For 8 crystals of space group I4_1md that contain oxygen, the band gap and lattice parameter c were calculated with r2SCAN using GPAW 26.7.0, and the results are collected in the table below. Unlike the other columns, the mean atomic mass was not calculated. It is fixed by the formula of each crystal.

```
crystal  band gap (eV)  mean atomic mass (u)  c (Å)
IrWO4             0.00                    73   6.30
ScTaO4            3.72                    48   6.29
HfWO4             0.00                    71   6.09
TaVO4             0.46                    49   6.07
TaRhO4            1.30                    58   6.06
NbRhO4            1.24                    43   6.01
TaAlO4            3.22                    45   5.92
TiSiO4            2.08                    23   5.72
```

The mean atomic mass and the lattice parameter c broadly move together. A crystal with a higher mean atomic mass will usually have a larger lattice parameter c, though not always. The trend does not hold everywhere. Compare TaRhO4 and ScTaO4, with a mean atomic mass of 58 u and 48 u respectively. Although TaRhO4 has the higher mean atomic mass, its lattice parameter c of 6.06 Å is smaller than the 6.29 Å found for ScTaO4. The largest lattice parameter c here is that of IrWO4, 6.30 Å, and the smallest is found for TiSiO4, 5.72 Å.